## Gap between filled and empty levels and maximum atomic spin moment of point defects in crystals that contain zirconium

The table below lists the gap between filled and empty levels and maximum atomic spin moment of 7 point defects in crystals that contain zirconium, as calculated with vdW-DF-C09 in SIESTA. Relaxation of the crystal structures had been carried out beforehand with r2SCAN.

```
crystal    crystal structure                        defect  gap between filled and empty levels (eV)  max. spin moment of an atom (μB)
Ba2ZrPbO6               I4/m                       16.7% N                                       0.0                             0.713
ZrHf3O8                 Amm2    Ta-doped, cell of 24 atoms                                       0.0                             0.674
Sr2ZrTiO6               I4/m     N-doped, cell of 30 atoms                                       0.0                             0.590
ZrHfO4                 P-4m2  Zr vacancy, cell of 47 atoms                                       0.1                             0.665
Zr3TiO8                P-43m    Bi-doped, cell of 48 atoms                                       0.3                             0.188
Zr2HfTiO8               Cmmm     N-doped, cell of 24 atoms                                       0.4                             0.611
ZrHfSi2O8                 Cm                       12.5% V                                       0.5                             0.921
```

The values of the maximum atomic spin moment and of the gap between filled and empty levels appear largely unrelated in the present selection.